## Crystals that contain boron: band gaps

We calculated the band gaps of 6 crystals that contain boron with LAK, using VASP. The results are listed below. The geometries used here come from earlier relaxations with PBE. The mean atomic mass was obtained from the formula and is not an output of the runs.

| crystal | structure | band gap (eV) | mean atomic mass (u) |
|---|---|---|---|
| ZrCo3B2 | P6/mmm | 0.00 | 48.27 |
| YCo3B2 | P6/mmm | 0.00 | 47.89 |
| B2SbAs | R3m | 1.16 | 54.58 |
| AlBP2 | R3m | 1.19 | 24.93 |
| Al2InBN4 | Pm | 2.96 | 29.45 |
| AlBN2 | Cm | 3.84 | 16.45 |

Averaged over the 3 crystals that contain aluminium, the band gap is 2.66 eV. For the rest it is 0.39 eV. The mean atomic mass and the band gap tend to move in opposite directions: a higher mean atomic mass usually comes with a smaller band gap. B2SbAs and YCo3B2 run counter to this tendency. The mean atomic mass of B2SbAs (54.58 u) exceeds that of YCo3B2 (47.89 u), whereas the band gap of B2SbAs (1.16 eV) is larger than that of YCo3B2 (0.00 eV).